We ran SevenNet-l3i5 calculations in SevenNet for 12 crystals of space group R-3m. The table gives the resulting Young's modulus, elastic constant C11 and maximum zone-centre phonon frequency without LO shift for each of them.

| crystal | Young's modulus (GPa) | C11 (GPa) | max. phonon at Γ, no LO shift (cm⁻¹) |
|---|---|---|---|
| Cs4NbAlBr12 | 7.93 | 13.1 | 261 |
| In2AuPtGe2 | 29.28 | 86.8 | 142 |
| MgGa3Ni4 | 52.18 | 191.1 | 269 |
| Al2Cu3Ru3 | 78.84 | 257.4 | 295 |
| MgMn2Ni4Si | 89.05 | 225.4 | 296 |
| Co2Cu3 | 132.38 | 267.1 | 328 |
| ZrCr3N4 | 201.90 | 408.4 | 629 |
| Ta5Al2C3 | 204.62 | 290.1 | 626 |
| Zr4GeO10 | 207.30 | 318.9 | 599 |
| Co3Ru4 | 246.81 | 449.9 | 323 |
| CrMoC2 | 258.11 | 462.9 | 648 |
| Hf3Ge3N8 | 260.73 | 332.3 | 714 |

Sorting the table by Young's modulus shows that the maximum zone-centre phonon frequency without LO shift mostly increases along with it, in the sense that a higher Young's modulus tends to go with a higher maximum zone-centre phonon frequency without LO shift. Compare Co3Ru4 with ZrCr3N4: the Young's modulus is higher for Co3Ru4 (246.81 GPa against 201.90 GPa), while the maximum zone-centre phonon frequency without LO shift is lower (323 cm⁻¹ against 629 cm⁻¹). Among these crystals, Hf3Ge3N8 has the highest maximum zone-centre phonon frequency without LO shift, at 714 cm⁻¹, while In2AuPtGe2 has the lowest maximum zone-centre phonon frequency without LO shift, at 142 cm⁻¹.